Calculated maximum atomic spin moment and degree of spin polarisation near the Fermi level for crystals that contain germanium

The table below lists the maximum atomic spin moment and degree of spin polarisation near the Fermi level of 16 crystals that contain germanium, which I calculated with LDA in CP2K. The structures were not relaxed in these runs, as that had already been done with PBE. The mean atomic mass was not a result of the calculations but followed from the formula.

```
crystal	structure	max. spin moment of an atom (μB)	degree of spin polarisation (%)	mean atomic mass (u)
Ti3Co3SiGe2	P-62m	0.128	4.65	54.9
VGaGeC	P3m1	0.584	34.29	51.3
Fe2SiGe	P2_1	1.166	74.48	53.1
Mn3GeC	Pm-3m	1.223	32.37	49.9
FeGe	P6/mmm	1.542	35.77	64.2
Mn2FeGe	Ama2	2.025	17.98	59.6
Mn2Al2GaGe	P4mm	2.236	7.16	51.0
Mn3GaFe3Ge	P4mm	2.263	12.31	59.3
MnFeGe2	P2_1	2.289	50.53	64.0
Fe3Ge	Cu3Au type	2.335	31.25	60.0
MnGaGe	P4/nmm	2.473	26.00	65.8
Mn6GeSn	P4/mmm	2.541	25.21	65.1
Mn3Ni3GeP2	P-6	2.926	55.27	52.8
LaMnCrGe2	I-4m2	3.190	7.18	78.2
LaMnCuGe2	I-4m2	3.690	31.57	80.5
CrGeTe2	P-3m1	4.073	87.58	95.0
```

There was a general tendency for a higher mean atomic mass to go with a larger maximum atomic spin moment. FeGe and Mn3Ni3GeP2 did not fit this. The mean atomic mass of FeGe was higher (64.2 u against 52.8 u), but its maximum atomic spin moment was smaller, 1.542 μB against 2.926 μB.